Crystals of space group Imm2 that contain selenium, maximum zone-centre phonon frequency without LO shift, bulk modulus and mean nearest-neighbour distance

Calculated maximum zone-centre phonon frequency without LO shift, bulk modulus and mean nearest-neighbour distance for 14 crystals of space group Imm2 that contain selenium (PBEsol, VASP).

| crystal | max. phonon at Γ, no LO shift (cm⁻¹) | bulk modulus (GPa) | mean nearest-neighbour distance (Å) |
|---|---|---|---|
| Hg3Te2Se | 163.9 | 44.70 | 2.718 |
| Cd3Te2Se | 180.7 | 44.78 | 2.698 |
| ZnHg2Te2Se | 181.2 | 48.49 | 2.657 |
| CdHg2Se3 | 185.4 | 51.71 | 2.647 |
| Cd3TeSeS | 246.9 | 50.84 | 2.625 |
| Cd5TeSe2S2 | 272.0 | 52.74 | 2.587 |
| ZnCdHgSe3 | 201.8 | 55.66 | 2.551 |
| Mg3Se2S | 330.3 | 51.26 | 2.490 |
| MgZn3CdSe5 | 325.5 | 58.55 | 2.481 |
| Zn5Te2Se3 | 227.7 | 58.32 | 2.475 |
| Zn3TeSeS | 279.2 | 63.17 | 2.432 |
| CaZn2SeS2 | 320.3 | 52.97 | 2.399 |
| Ta2SeC | 538.6 | 229.74 | 2.356 |
| BeCd2SeS2 | 549.9 | 66.36 | 2.263 |

In crystals whose mean nearest-neighbour distance is larger, the bulk modulus is mostly lower. The trend fails for MgZn3CdSe5 and CaZn2SeS2. Although the mean nearest-neighbour distance of MgZn3CdSe5 is larger (2.481 Å, against 2.399 Å), its bulk modulus is higher, at 58.55 GPa against 52.97 GPa. The highest bulk modulus in the table is that of Ta2SeC (229.74 GPa), the lowest that of Hg3Te2Se (44.70 GPa). Not all of these crystals need be possible to make. The calculations do not settle that, and some exist only on paper.